**Table of minimum direct gap and density for crystals that contain oxygen**

I used the unnamed code with PBE to calculate the minimum direct gap and density for 9 crystals that contain oxygen. The table gives the values I obtained. Since PBE usually overestimates volumes slightly, the densities I report are probably slightly too low. These results do not show that each crystal can be made. Some of them exist only on paper.

\begin{tabular}{lrrr}
\hline
crystal & structure & minimum direct gap (eV) & density (g/cm³) \\
\hline
Hf3TiO8 & Amm2 & 2.9 & 8.8 \\
Sr2TiSnO6 & I4/m & 2.9 & 5.6 \\
MgZn6O7 & C2/m & 1.3 & 6.2 \\
BAsO4 & I-4 & 4.9 & 3.5 \\
Ta2NbPO10 & Pm & 2.0 & 5.7 \\
Ba2Sr2RuMoO8 & Amm2 & 0.6 & 6.2 \\
MgZn2Ge3O6 & P3m1 & 0.5 & 4.1 \\
TaPb2BiO6 & Amm2 & 2.1 & 8.3 \\
HfSnO4 & I4\_1/amd & 2.5 & 7.5 \\
\hline
\end{tabular}

Of all the crystals in the table, Hf3TiO8 has the highest density (8.8 g/cm³) and BAsO4 the lowest (3.5 g/cm³). For these crystals, knowing the minimum direct gap does not tell me much about the density.